### Calculated maximum zone-centre phonon frequency without LO shift, formation energy and minimum optical phonon frequency for crystals of space group Imm2

We ran MACE-MPA-0 calculations in MACE for 10 crystals of space group Imm2. The table shows the resulting maximum zone-centre phonon frequency without LO shift, formation energy and minimum optical phonon frequency.

| crystal | max. phonon at Γ, no LO shift (cm⁻¹) | formation energy (eV/atom) | min. optical phonon at Γ (cm⁻¹) |
|---|---|---|---|
| SrZrAl2O6 | 747 | −3.1743 | −187.75 |
| BaZrAl2O6 | 728 | −3.0413 | −204.92 |
| YAl3InN5 | 670 | −0.8776 | −233.73 |
| CrW2CN2 | 602 | −0.1237 | −214.18 |
| RbLaPdO3 | 505 | −1.9424 | −100.26 |
| Na2In2SeO3 | 453 | −1.3643 | 68.50 |
| In4BAsP4 | 424 | −0.0270 | 35.22 |
| Al2CoPt2 | 364 | −0.5362 | 73.94 |
| V3Co2RuSi3 | 320 | −0.1701 | 74.19 |
| CoCu3 | 243 | 0.1270 | 104.01 |

Of all crystals in the table, CoCu3 has the highest formation energy (0.1270 eV/atom). SrZrAl2O6 has the lowest formation energy (−3.1743 eV/atom). Compare the formation energy and maximum zone-centre phonon frequency without LO shift columns. Mostly, where the formation energy is higher, the maximum zone-centre phonon frequency without LO shift is lower. Compare YAl3InN5 (formation energy −0.8776 eV/atom, maximum zone-centre phonon frequency without LO shift 670 cm⁻¹) with RbLaPdO3 (formation energy −1.9424 eV/atom, maximum zone-centre phonon frequency without LO shift 505 cm⁻¹). YAl3InN5 has the higher formation energy, yet the higher maximum zone-centre phonon frequency without LO shift. There is a further exception. CrW2CN2 has a higher formation energy than Na2In2SeO3, −0.1237 eV/atom against −1.3643 eV/atom. Its maximum zone-centre phonon frequency without LO shift, however, is higher. The values are 602 cm⁻¹ for CrW2CN2 and 453 cm⁻¹ for Na2In2SeO3. 4 crystals in the table contain oxygen. Their mean formation energy is −2.3806 eV/atom. For the others, the mean is −0.2679 eV/atom.

Negative entries in the phonon table are imaginary frequencies. If one appears, the structure is not stable as given. Whether all of these crystals can be made is not clear from these calculations. Some of them exist only on paper.